Calculations with VASP 6.6.1 at the PBEsol level have now been completed for 14 point defects in crystals that contain tin, and the table gives their distance to the site's neighbours, density of states near the Fermi level and change in volume per atom.

| crystal | crystal structure | defect | mean distance to neighbours (Å) | DOS within 0.4 eV of the Fermi level (states/eV per atom) | change in volume (%) |
|---|---|---|---|---|---|
| Co2AuSn | P-6m2 | 12.5% Pd | 2.56 | 1.139 | -0.605 |
| AuSn | NiAs type | 12.5% Ti | 2.73 | 0.537 | -2.053 |
| Nb2SnC | P6_3/mmc | 25% N | 2.16 | 0.514 | -0.391 |
| Pt2SnPb7 | Cm | 7.14% Sb | 3.42 | 0.483 | -0.574 |
| Cd6SnSb | P4/mmm | 16.7% Pb | 3.25 | 0.416 | 4.183 |
| In2Ag3Sn | P4/mmm | 16.7% Li | 3.03 | 0.322 | -0.370 |
| LaCu2Sn2 | P4/nmm | 25% Sb | 2.59 | 0.293 | -0.101 |
| SnC | Pnnm | 25% As | 2.10 | 0.256 | -4.199 |
| Cu3Sn | Pmmn | 16.7% Ag | 2.81 | 0.254 | 5.640 |
| NaSn5 | P-42_1m | Al-doped, cell of 24 atoms | 3.24 | 0.217 | -0.856 |
| MgCu4Sn | F-43m | In-doped, cell of 24 atoms | 2.96 | 0.179 | 1.093 |
| SiSn | I-4m2 | 6.67% Ga | 2.51 | 0.172 | -1.530 |
| Si4GeSn3 | P-43m | 6.25% Ga | 2.56 | 0.166 | 0.310 |
| Si3Ge2SnC2 | Pm | 25% P | 2.38 | 0.145 | 7.007 |

The largest distance to the site's neighbours in the table belongs to Pt2SnPb7 with 7.14% Sb, at 3.42 Å, and the smallest to SnC with 25% As, at 2.10 Å. No clear connection between change in volume per atom and distance to the site's neighbours appears in these results. Of the crystals listed, 3 contain carbon. Their mean distance to the site's neighbours is 2.21 Å, while the remaining ones average 2.88 Å.